### On the minimum direct gaps of crystals that contain silicon

The following table gathers calculated minimum direct gaps for 19 crystals that contain silicon. The calculations were performed in the unnamed plane-wave code at the HSE03 level. The calculations start from structures that had been relaxed with PBEsol. The column giving the mean atomic mass is derived from the formula, not from the calculations.

\begin{tabular}{lrrr}
\hline
crystal & structure & mean atomic mass (u) & minimum direct gap (eV) \\
\hline
SiGe7 & P3m1 & 67.06 & 0.56 \\
Ru2SiGe & P2\_1 & 75.71 & 0.57 \\
Si4GeSn & P-1 & 50.61 & 1.29 \\
Si3Ge & R3m & 39.22 & 1.65 \\
SiGe2PbO8 & Cmm2 & 42.38 & 2.30 \\
Cd4SiGeO8 & I-4 & 48.45 & 2.76 \\
ZrSiO4 & Cmmm & 30.55 & 2.81 \\
MnSiN2 & Pna2\_1 & 27.76 & 4.09 \\
SiGeO4 & Cmmm & 27.45 & 4.84 \\
Si2SnO6 & C222 & 30.10 & 4.87 \\
Mg2TiSiO6 & R3 & 22.06 & 5.04 \\
Mg2SiSnO6 & R3 & 29.14 & 5.16 \\
Al2SiGeO7 & Cm & 24.24 & 5.34 \\
TiSi2O6 & C222 & 22.23 & 5.85 \\
Y2Si2O7 & C2/m & 31.45 & 6.39 \\
BeSiN2 & Pna2\_1 & 16.28 & 6.39 \\
Mg2SiGeO6 & R3 & 24.53 & 6.45 \\
HfSi2O6 & C222 & 36.74 & 6.64 \\
SiO2 & P4\_12\_12 & 20.03 & 7.10 \\
\hline
\end{tabular}

On the whole, crystals with a larger minimum direct gap have a lower mean atomic mass, though the tendency is not without exceptions. The tendency does not hold for HfSi2O6 and Mg2TiSiO6. Although the minimum direct gap of HfSi2O6 is larger (6.64 eV as against 5.04 eV), its mean atomic mass of 36.74 u is higher than the 22.06 u of Mg2TiSiO6. A similar departure is seen for Y2Si2O7 relative to SiGeO4: with a minimum direct gap of 6.39 eV against 4.84 eV, Y2Si2O7 has the larger value, and yet its mean atomic mass is higher, 31.45 u compared with 27.45 u for SiGeO4.